## Data brief: mean nearest-neighbour distance, density, minimum direct gap and formation energy of crystals that contain gallium

This brief records the mean nearest-neighbour distance, density, minimum direct gap and formation energy calculated for 10 crystals that contain gallium. All values came from rSCAN calculations run in GPAW 26.7.0.

\begin{tabular}{lrrrr}
\hline
crystal & mean nearest-neighbour distance (Å) & density (g/cm³) & minimum direct gap (eV) & formation energy (eV/atom) \\
\hline
LiGaS2 (I-42d) & 2.33 & 2.9 & 3.5 & -1.21 \\
GaAlP2 (P3m1) & 2.37 & 3.2 & 2.0 & -0.64 \\
GaAlAs2 (P3m1) & 2.46 & 4.5 & 1.2 & -0.54 \\
Ga3AsP2 (I-4m2) & 2.39 & 4.5 & 1.7 & -0.49 \\
AlGaSe5 (I-4) & 2.46 & 4.6 & 2.1 & -0.57 \\
AgGaS2 (I-42d) & 2.36 & 4.6 & 1.5 & -0.65 \\
Ga4As3P (Amm2) & 2.42 & 5.0 & 1.2 & -0.47 \\
AlGaTe5 (I-4) & 2.70 & 5.3 & 1.7 & -0.35 \\
Ga3Sb2As (I-4m2) & 2.57 & 5.5 & 0.3 & -0.29 \\
LaGaO3 (cubic perovskite) & 2.11 & 7.2 & 4.1 & -2.92 \\
\hline
\end{tabular}

Crystals with a higher formation energy mostly had a larger mean nearest-neighbour distance as well. An exception appeared between Ga3AsP2 and AlGaSe5. The formation energy was −0.49 eV/atom for Ga3AsP2 and −0.57 eV/atom for AlGaSe5, but the mean nearest-neighbour distance was 2.39 Å and 2.46 Å, so the mean nearest-neighbour distance of Ga3AsP2 was smaller.